I ran PBEsol+D3 calculations in GPAW 26.7.0 for 9 crystals of space group I-4m2, and the table gives the resulting lattice parameter a and minimum direct gap.

| crystal | a (Å) | minimum direct gap (eV) |
|---|---|---|
| GaB2PN2 | 2.974 | 0.75 |
| Ga3As2P | 3.957 | 0.90 |
| AlGa2As3 | 4.003 | 0.92 |
| GaIn2P3 | 4.031 | 0.86 |
| Zn3Te2Se | 4.165 | 1.15 |
| AlIn2As3 | 4.175 | 0.40 |
| AlIn2Sb2P | 4.336 | 0.33 |
| AlIn2Sb2As | 4.385 | 0.18 |
| Mg3Te2Se | 4.415 | 2.20 |

Mg3Te2Se had the largest lattice parameter a in the table (4.415 Å), and GaB2PN2 had the smallest lattice parameter a (2.974 Å). Plotting the minimum direct gap against the lattice parameter a for these crystals gave no clear pattern. Averaged over the 4 crystals that contain gallium, the lattice parameter a was 3.741 Å. For the others the mean was 4.295 Å. AlIn2Sb2As and Mg3Te2Se had nearly the same lattice parameter a (4.385 Å and 4.415 Å) but clearly different minimum direct gap: 0.18 eV against 2.20 eV.